For 6 crystals of space group P4/mmm, effective electron mass and density were calculated with optB88-vdW using CP2K. The results are listed below.

\begin{tabular}{lrr}
\hline
crystal & electron mass (mₑ) & density (g/cm³) \\
\hline
MgO & 0.361 & 2.113 \\
Rb4SeS & 0.308 & 3.052 \\
LiCuCl2 & 0.299 & 3.459 \\
CsSnICl2 & 0.117 & 3.717 \\
CsSnI2Cl & 0.118 & 4.016 \\
CaPbTe2 & 0.141 & 6.049 \\
\hline
\end{tabular}

In most pairs of crystals, the one with the higher density has the smaller effective electron mass. CaPbTe2 and CsSnICl2 run against this tendency. CaPbTe2 has the higher density, 6.049 g/cm³ against 3.717 g/cm³, yet its effective electron mass is larger: 0.141 mₑ against 0.117 mₑ. CaPbTe2 has the highest density, 6.049 g/cm³, and MgO the lowest, 2.113 g/cm³.